**Computed bulk modulus, band gap, shear modulus and maximum zone-centre phonon frequency without LO shift for crystals of space group P-3m1**

The table below lists the bulk modulus, band gap, shear modulus and maximum zone-centre phonon frequency without LO shift of 16 crystals of space group P-3m1. All values were calculated with PBE in VASP 6.6.1.

<table>
<tr><th>crystal</th><th>bulk modulus (GPa)</th><th>band gap (eV)</th><th>shear modulus (GPa)</th><th>max. phonon at Γ, no LO shift (cm⁻¹)</th></tr>
<tr><td>YIn2N3</td><td>156</td><td>0.74</td><td>84</td><td>546.03</td></tr>
<tr><td>Nb2Mn</td><td>191</td><td>0.00</td><td>65</td><td>230.25</td></tr>
<tr><td>Zn2PbN2</td><td>109</td><td>0.00</td><td>50</td><td>347.14</td></tr>
<tr><td>Sc2GaInO6</td><td>153</td><td>1.99</td><td>41</td><td>625.62</td></tr>
<tr><td>BaMg2P2</td><td>51</td><td>1.13</td><td>38</td><td>299.70</td></tr>
<tr><td>Mg2PbSe3</td><td>56</td><td>1.03</td><td>32</td><td>286.24</td></tr>
<tr><td>NiCuTe2</td><td>86</td><td>0.00</td><td>28</td><td>176.08</td></tr>
<tr><td>CdSn2S3</td><td>60</td><td>0.27</td><td>23</td><td>229.42</td></tr>
<tr><td>SiSn</td><td>50</td><td>0.00</td><td>20</td><td>367.64</td></tr>
<tr><td>K2PtC2</td><td>39</td><td>0.92</td><td>18</td><td>1782.41</td></tr>
<tr><td>Rb2PdC2</td><td>31</td><td>1.53</td><td>13</td><td>1809.17</td></tr>
<tr><td>CoAuAs2</td><td>110</td><td>0.00</td><td>12</td><td>206.45</td></tr>
<tr><td>Ag3Br2Cl</td><td>40</td><td>0.73</td><td>8</td><td>152.18</td></tr>
<tr><td>Rb3BrCl2</td><td>15</td><td>4.45</td><td>7</td><td>107.23</td></tr>
<tr><td>KTlBr2</td><td>15</td><td>3.24</td><td>6</td><td>117.44</td></tr>
<tr><td>KInBr2</td><td>15</td><td>2.71</td><td>6</td><td>121.70</td></tr>
</table>

In most cases, a higher bulk modulus was accompanied by a higher shear modulus. An exception to this tendency was CoAuAs2: its bulk modulus was higher than that of BaMg2P2 (110 GPa against 51 GPa), yet its shear modulus was lower (12 GPa against 38 GPa).